## Computed band gap and net spin moment per atom for a set of crystals that contain iodine

This table gives calculated band gap and net spin moment per atom for 6 crystals that contain iodine. The method is LAK, and the program is VASP. The geometries are those obtained by relaxing each crystal with PBEsol.

```
crystal       structure  band gap (eV)  net moment per atom (μB)
FeNiSbI            P3m1            0.0                      0.54
Cs2VPbI6          Fm-3m            1.8                      0.30
Ce2AsICl2          P4mm            0.0                      0.33
CrAs4H12ICl2       C2/m            1.9                      0.15
CrH12IN4Cl2        C2/m            3.1                      0.15
FeBiI            Pmn2_1            0.0                      0.66
```

The band gap and the net spin moment per atom tend to move in opposite directions: a larger band gap usually comes with a smaller net spin moment per atom.